The table below lists the band gaps of 9 crystals that contain tin, as calculated with vdW-DF2 in SIESTA 5.4.2. The geometries were taken from an earlier relaxation with PBE. The mean atomic mass in the table is not a calculated result but follows from the chemical formula.

| crystal | mean atomic mass (u) | band gap (eV) |
|---|---|---|
| Mg2SiSnN4 (I-4) | 31.43 | 2.363 |
| Zn2SiSnN4 (I-4) | 41.70 | 1.664 |
| GeSnO4 (Cmmm) | 42.56 | 0.336 |
| La2SnO4 (I4/mmm) | 65.79 | 0.000 |
| BaSnS3 (Imma) | 70.44 | 0.000 |
| HfTi2Ni3Sn3 (Imm2) | 89.60 | 0.482 |
| Cs2SnI4Br2 (I4/mmm) | 116.88 | 0.190 |
| NiAuSn8 (C222) | 120.53 | 0.000 |
| InNiAuSn (P3m1) | 122.30 | 0.000 |

When the crystals are compared in pairs, the one with the higher mean atomic mass usually has the smaller band gap. Compare Cs2SnI4Br2 and La2SnO4: the mean atomic mass is higher for Cs2SnI4Br2 (116.88 u against 65.79 u), whereas the band gap of Cs2SnI4Br2 is larger (0.190 eV against 0.000 eV). This does not follow the tendency.